## Films that contain oxygen: band gap and surface energy

Here you find 9 films that contain oxygen with their band gap and surface energy, all calculated with r2SCAN using GPAW 26.7.0.

\begin{tabular}{lrrrr}
\hline
crystal & crystal structure & film & band gap (eV) & surface energy (J/m²) \\
\hline
LaSO(110) & Cmce & 10.7 Å & 2.19 & 1.0 \\
TiWO4(100) & Pmn2\_1 & 7.1 Å & 0.00 & 1.5 \\
NaCO2(001) & P2\_1/c & 15.6 Å & 0.00 & 1.9 \\
HfSnO4(010) & Pnc2 & 7.3 Å & 2.91 & 2.1 \\
In2O3(100) & C2/m & 5.8 Å & 1.24 & 0.9 \\
ScInO3(0001) & R-3 & 9.6 Å & 3.48 & 1.3 \\
GeSnO4(001) & I4\_1/a & 5.4 Å & 2.02 & 0.8 \\
CdO(110) & rock salt & 5.0 Å & 0.00 & 1.6 \\
Ag4WO4(110) & I4/mmm & 9.9 Å & 1.15 & 0.5 \\
\hline
\end{tabular}

In this table, band gap and surface energy are not related in any clear way.